The table lists the Debye temperature and elastic constant C12 of 13 crystals of space group I-4m2. The values were calculated with rigid-ion Morse in LAMMPS. The mean atomic mass is not a calculated result. It follows from the chemical formula.

```
crystal     elastic Debye temperature (K)  C12 (GPa)  mean atomic mass (u)
SnSiO4                             412.70        148                    35
SiGeSn2O8                          537.31        175                    39
ZrSi2SnO8                          677.78        127                    33
Zr2TiSiO8                          627.69        152                    32
Mg2Zn3O5                           406.62         79                    32
ZrSiGeSnO8                         546.29        160                    37
TiSi2SnO8                          654.19        200                    29
Zr2SiGeO8                          655.80        137                    34
MgZn4O5                            391.67         83                    37
TiSiO4                             744.94        209                    23
CaZn2O3                            207.79         72                    36
SiGeO4                             743.17        230                    27
ZrTiO4                             597.32        103                    34
```

The elastic constant C12 and the Debye temperature tend to rise together. A higher elastic constant C12 usually goes with a higher Debye temperature. SiGeSn2O8 and ZrSi2SnO8 are an exception. SiGeSn2O8 has the higher elastic constant C12 (175 GPa against 127 GPa). Yet its Debye temperature is lower, at 537.31 K against 677.78 K. An additional exception involves SnSiO4 and ZrTiO4. SnSiO4 has a higher elastic constant C12, with 148 GPa against 103 GPa for ZrTiO4. Its Debye temperature of 412.70 K is nevertheless lower than the 597.32 K of ZrTiO4. The mean elastic constant C12 is 171 GPa for the 9 crystals that contain silicon. It is 84 GPa for the rest.